**Fermi velocity and lattice parameter c of crystals of space group P6/mmm that contain bismuth**

This table shows the Fermi velocity and lattice parameter c of 8 crystals of space group P6/mmm that contain bismuth. None of the values is measured: all were calculated in Quantum ESPRESSO with PBE.

| crystal | mean Fermi velocity (×10⁵ m/s) | c (Å) |
|---|---|---|
| AuBi2 | 9.30 | 3.161 |
| AgBi2 | 9.02 | 3.229 |
| In2Bi | 9.30 | 3.278 |
| HgBi2 | 9.58 | 3.317 |
| TlBi2 | 10.14 | 3.437 |
| Mg2Bi | 9.06 | 3.460 |
| Cd2Bi | 8.65 | 3.648 |
| Zn2Bi | 11.36 | 3.935 |

The lattice parameter c of Zn2Bi, 3.935 Å, is the largest in the table, while that of AuBi2, 3.161 Å, is the smallest. No clear connection between the Fermi velocity and the lattice parameter c can be seen among the crystals listed.